The numbers below are calculated, not measured: maximum atomic spin moment and gap between filled and empty levels for 10 point defects in crystals that contain silicon, obtained with SCAN in VASP 6.6.1. The crystal structures were relaxed beforehand with PBEsol, not with the method used for these values.

| crystal | crystal structure | defect | max. spin moment of an atom (μB) | gap between filled and empty levels (eV) |
|---|---|---|---|---|
| Si | diamond | Si vacancy, cell of 31 atoms | 0.1 | 0.000 |
| SiSn | P3m1 | Si vacancy (site 2 of 3), cell of 23 atoms | 0.0 | 0.000 |
| Si2GeN4 | Pm | N vacancy (site 1 of 8), cell of 27 atoms | 0.2 | 0.000 |
| Si3Ge3N8 | Cc | Ga-doped, cell of 28 atoms | 0.2 | 0.000 |
| La2Si3N4O3 | P-42_1m | 16.7% B | 0.2 | 0.000 |
| Si3N4 | P31c | Bi-doped, cell of 28 atoms | 0.2 | 0.114 |
| Y2Si2O7 | C2/m | Y interstitial, cell of 34 atoms | 0.2 | 0.200 |
| TiSiO4 | P2/c | 12.5% N | 0.6 | 1.402 |
| Si2SnO6 | C2 | Sn vacancy, cell of 35 atoms | 0.7 | 1.607 |
| SiO2 | C2 | As-doped, cell of 36 atoms | 0.4 | 1.803 |

Among the 5 crystals that contain oxygen, the mean gap between filled and empty levels is 1.002 eV. The remaining crystals give 0.023 eV. There is a general tendency for the gap between filled and empty levels to be larger when the maximum atomic spin moment is larger, but it is a tendency, not a strict rule. For TiSiO4 with 12.5% N and As-doped SiO2, the maximum atomic spin moment is 0.6 μB and 0.4 μB, and the gap between filled and empty levels is 1.402 eV and 1.803 eV. Here the crystal with the larger maximum atomic spin moment has the smaller gap between filled and empty levels, against the tendency.